Maximum atomic spin moment and gap between filled and empty levels of point defects in crystals that contain fluorine: Calculated Values

This table covers 9 point defects in crystals that contain fluorine. Their maximum atomic spin moment and gap between filled and empty levels come from HSE06 calculations run in the unnamed plane-wave code. The crystal structures were relaxed beforehand with r2SCAN.

```
crystal	crystal structure	defect	max. spin moment of an atom (μB)	gap between filled and empty levels (eV)
GaF3	R-3c	Co-doped, cell of 32 atoms	3.217	0.00
ZrVF6	Fm-3m	Zr-on-V antisite, cell of 32 atoms	2.232	0.00
KBe2BO3F2	R32	K vacancy, cell of 35 atoms	0.139	0.00
MgInAg2F7	Imma	Cd-doped, cell of 44 atoms	0.499	0.07
LiAuF6	R-3	Cd-doped, cell of 32 atoms	0.411	0.59
CuGeF6	P-1	Cu-on-Ge antisite, cell of 32 atoms	1.322	0.61
MnNiF6	R-3	Mn-on-Ni antisite, cell of 32 atoms	4.113	0.85
Li2TiF6	P4_2/mnm	Bi-doped, cell of 36 atoms	0.150	1.26
MoBiF6	R-3	Mo-on-Bi antisite, cell of 32 atoms	2.075	3.30
```

Across the table, the maximum atomic spin moment says little about the gap between filled and empty levels.